**Worked example: lattice parameter a and density of crystals of space group P4/nmm**

The lattice parameter a and density of 9 crystals of space group P4/nmm appear in the table that follows. They come from calculations with r2SCAN+D4, carried out in VASP. The mean atomic mass listed here is fixed by the formula and is not part of the computed data.

| crystal | a (Å) | density (g/cm³) | mean atomic mass (u) |
|---|---|---|---|
| BiBrO | 3.917 | 7.988 | 102 |
| KCdSb | 4.800 | 4.776 | 91 |
| LaClO | 4.104 | 5.436 | 63 |
| KMgSb | 4.800 | 3.248 | 62 |
| NaMgSb | 4.610 | 3.459 | 56 |
| NaMgAs | 4.380 | 2.989 | 41 |
| NaMgP | 4.273 | 2.071 | 26 |
| NaHO | 4.400 | 2.201 | 13 |
| LiHO | 3.472 | 1.579 | 8 |

The mean atomic mass does not follow the lattice parameter a in any obvious way here. Consider the crystals that differ only in one element taken from the same group: NaMgP 4.273 Å, NaMgAs 4.380 Å, NaMgSb 4.610 Å. The lattice parameter a rises at each step down the group.